Crystals that contain vanadium: calculated volume per atom, density of states near the Fermi level, formation energy and density

Calculations with r2SCAN in GPAW 26.7.0 provide the volume per atom, density of states near the Fermi level, formation energy and density of the 10 crystals that contain vanadium compiled below.

\begin{tabular}{lrrrrr}
\hline
crystal & structure & volume per atom (Å³) & DOS within 0.2 eV of the Fermi level (states/eV per atom) & formation energy (eV/atom) & density (g/cm³) \\
\hline
V3Ag & Cu3Au type & 14.4 & 1.659 & 0.3677 & 7.50 \\
VNiSi & half-Heusler & 13.6 & 1.145 & -0.3811 & 5.62 \\
VRu3 & Cu3Au type & 13.6 & 1.127 & -0.0894 & 10.85 \\
V3Sb2 & R-3m & 17.9 & 0.782 & -0.2222 & 7.36 \\
VCo3 & Cu3Au type & 10.6 & 0.644 & -0.0081 & 8.92 \\
V3WSi2Ge2 & Pm & 14.2 & 0.590 & -0.1255 & 7.89 \\
TiVSi2 & Pmm2 & 13.9 & 0.547 & -0.4113 & 4.62 \\
Ti3VSi4 & Pm & 14.3 & 0.501 & -0.6939 & 4.44 \\
TiVSi2Ge2 & C2 & 14.2 & 0.340 & -0.3347 & 5.85 \\
VWSi3Ge & Cm & 13.5 & 0.315 & -0.2466 & 8.01 \\
\hline
\end{tabular}

With 10.85 g/cm³, VRu3 shows the highest density of the crystals listed, whereas Ti3VSi4 shows the lowest density, 4.44 g/cm³. For the majority of entries, a higher density is accompanied by a higher formation energy. Comparing VRu3 with V3Ag gives a counterexample. The density of VRu3 (10.85 g/cm³) exceeds that of V3Ag (7.50 g/cm³), while the formation energy of VRu3 (-0.0894 eV/atom) is lower than that of V3Ag (0.3677 eV/atom). For V3Ag and V3Sb2, the density is almost the same (7.50 g/cm³ versus 7.36 g/cm³), whereas the formation energy differs distinctly (0.3677 eV/atom versus -0.2222 eV/atom). The mean density is 4.97 g/cm³ among the 3 crystals that contain titanium and 8.02 g/cm³ among the remainder.